### Mean nearest-neighbour distance, density of states near the Fermi level and work function of films with (0001) faces

The table lists the mean nearest-neighbour distance, density of states near the Fermi level and work function of 13 films with (0001) faces. All values were calculated with PBEsol in GPAW 26.7.0.

| crystal | crystal structure | film | mean nearest-neighbour distance (Å) | DOS within 0.2 eV of the Fermi level (states/eV per atom) | work function (eV) |
|---|---|---|---|---|---|
| Zn(0001) | hcp | 16.2 Å | 2.64 | 0.2 | 4.274 |
| Al3Cu2(0001) | P-3m1 | 15.0 Å | 2.48 | 0.3 | 4.286 |
| Ga(0001) | R-3m | 18.4 Å | 2.60 | 0.4 | 4.499 |
| Mo3Sn(0001) | P6_3/mmc | 9.3 Å | 2.66 | 0.5 | 4.646 |
| WMoSi4(0001) | – | 9 Å, Mo at the surface | 2.48 | 0.5 | 4.274 |
| WMo2(0001) | CdI2 type | 10.9 Å | 2.59 | 0.7 | 4.101 |
| TaW2Mo4(0001) | – | 13 Å, Ta at the surface | 2.63 | 0.8 | 3.690 |
| Ni3S2(0001) | R32 | 7.0 Å | 2.19 | 1.1 | 5.348 |
| CoIr(0001) | – | 8 Å, Ir at the surface | 2.44 | 1.1 | 5.512 |
| Co3W(0001) | P6_3/mmc | 4.0 Å | 2.38 | 1.1 | 5.137 |
| CoNi2(0001) | CdI2 type | 18.0 Å | 2.44 | 1.2 | 5.034 |
| Rh3W(0001) | P6_3/mmc | 4.3 Å | 2.51 | 1.3 | 5.218 |
| TiTa2(0001) | P-3m1 | 5.7 Å | 2.68 | 1.4 | 3.895 |

At one end of the work function column stands CoIr(0001) with 5.512 eV. At the other end stands TaW2Mo4(0001) with 3.690 eV. There is a broad trend in the table. A larger work function tends to go with a smaller mean nearest-neighbour distance, though not in every case. Compare Mo3Sn(0001) with WMo2(0001). With 4.646 eV against 4.101 eV, Mo3Sn(0001) has the larger work function. Its mean nearest-neighbour distance, however, is larger, at 2.66 Å against 2.59 Å. The tendency also fails for Ga(0001) and WMoSi4(0001). With 4.499 eV against 4.274 eV, Ga(0001) has the larger work function, but its mean nearest-neighbour distance is larger: 2.60 Å compared with 2.48 Å for WMoSi4(0001). Splitting the table helps here. The 3 crystals that contain cobalt have a mean work function of 5.228 eV, the others one of 4.423 eV.